Each row is one of 9 point defects in crystals that contain oxygen, with its calculated maximum atomic spin moment and substitution energy. The method was PBE, and the program was ABINIT 10.8.3.

```
crystal	crystal structure	defect	max. spin moment of an atom (μB)	substitution energy (eV)
ZrHf3O8	P-4m2	Ta-doped, cell of 48 atoms	0.619	3.39
Li2Si2O5	Ccc2	V-doped, cell of 36 atoms	0.876	1.71
Ba2ZrHfO6	P4/mmm	P-doped, cell of 30 atoms	0.329	7.34
AlGa3O6	Cm	N-doped, cell of 30 atoms	0.709	4.21
Li2PdP2O7	Imma	F-doped, cell of 24 atoms	0.680	1.34
SiO2	P6_322	Bi-doped, cell of 36 atoms	0.150	7.24
AlGaAg2O4	P-3m1	Zn-doped, cell of 32 atoms	0.069	5.16
Mg4GeSnO8	P3m1	Li-doped, cell of 28 atoms	0.165	4.05
CsHSO4	P2_1/c	P-doped, cell of 28 atoms	0.388	4.92
```

No crystal in the table exceeds P-doped Ba2ZrHfO6 in substitution energy, at 7.34 eV. None falls below F-doped Li2PdP2O7, at 1.34 eV. Maximum atomic spin moment and substitution energy run in opposite directions, as a rule. A larger maximum atomic spin moment mostly comes with a lower substitution energy. One exception is P-doped Ba2ZrHfO6. Its maximum atomic spin moment is larger than that of Zn-doped AlGaAg2O4, 0.329 μB against 0.069 μB. Yet its substitution energy is higher, 7.34 eV against 5.16 eV. Here too the tendency fails. The maximum atomic spin moment of N-doped AlGa3O6 (0.709 μB) is larger than that of Ta-doped ZrHf3O8 (0.619 μB), but the substitution energy of N-doped AlGa3O6 (4.21 eV) is higher than that of Ta-doped ZrHf3O8 (3.39 eV). These defect energies assume no charge and exchange of atoms with the pure elements.